Computed distance to the site's neighbours, change in volume per atom and maximum atomic spin moment across point defects in crystals that contain selenium

We report the distance to the site's neighbours, change in volume per atom and maximum atomic spin moment of 7 point defects in crystals that contain selenium. The values were obtained from r2SCAN+D3(BJ) calculations in the unnamed plane-wave code.

```
crystal  crystal structure                      defect  mean distance to neighbours (Å)  change in volume (%)  max. spin moment of an atom (μB)
MoSe2             P6_3/mmc  Ru-doped, cell of 24 atoms                           2.4981                 0.161                              0.69
GeSe2                I-42d  Bi-doped, cell of 48 atoms                           2.7192                 1.736                              0.14
KNaSe         half-Heusler  As-doped, cell of 24 atoms                           3.1838                 1.099                              0.55
WSe2              P6_3/mmc  Ni-doped, cell of 54 atoms                           2.5099                 0.158                              1.27
In2SeS              P6_3mc   N-doped, cell of 32 atoms                           2.1662                −2.170                              0.51
InSe              P6_3/mmc  Ru-doped, cell of 32 atoms                           2.4527                −1.615                              0.67
TaSe2             P6_3/mmc                       25% V                           2.5188                −1.541                              1.28
```

Crystals with a larger distance to the site's neighbours tend to have a larger change in volume per atom as well. The tendency does not hold for TaSe2 with 25% V and Ru-doped MoSe2. Although TaSe2 with 25% V has a larger distance to the site's neighbours, 2.5188 Å compared with 2.4981 Å, its change in volume per atom of −1.541 % is smaller than the 0.161 % of Ru-doped MoSe2. Ni-doped WSe2 and TaSe2 with 25% V have nearly the same distance to the site's neighbours, 2.5099 Å and 2.5188 Å, but their change in volume per atom differs clearly, 0.158 % against −1.541 %. The largest distance to the site's neighbours in the table belongs to As-doped KNaSe, at 3.1838 Å, and the smallest distance to the site's neighbours to N-doped In2SeS, at 2.1662 Å.